**Crystals that contain boron: density of states near the Fermi level and mean nearest-neighbour distance**

Here, 9 crystals that contain boron are listed with their density of states near the Fermi level and mean nearest-neighbour distance. Each value was computed with revTPSS in VASP 6.6.1.

| crystal | DOS within 0.2 eV of the Fermi level (states/eV per atom) | mean nearest-neighbour distance (Å) |
|---|---|---|
| FeB4 (Pnnm) | 0.32 | 1.762 |
| LuB6 (Pm-3m) | 0.11 | 1.781 |
| CrB4 (Pnnm) | 0.07 | 1.790 |
| RuB4 (Pnnm) | 0.24 | 1.810 |
| YB6 (Pm-3m) | 0.12 | 1.817 |
| MgInB2C2 (Pmm2) | 0.18 | 1.913 |
| Cr3GaB4 (Pmmm) | 0.53 | 1.949 |
| B4BiP3 (Amm2) | 0.04 | 1.998 |
| BAs (NiAs type) | 0.31 | 2.301 |

There is no obvious pattern linking the density of states near the Fermi level to the mean nearest-neighbour distance in these data.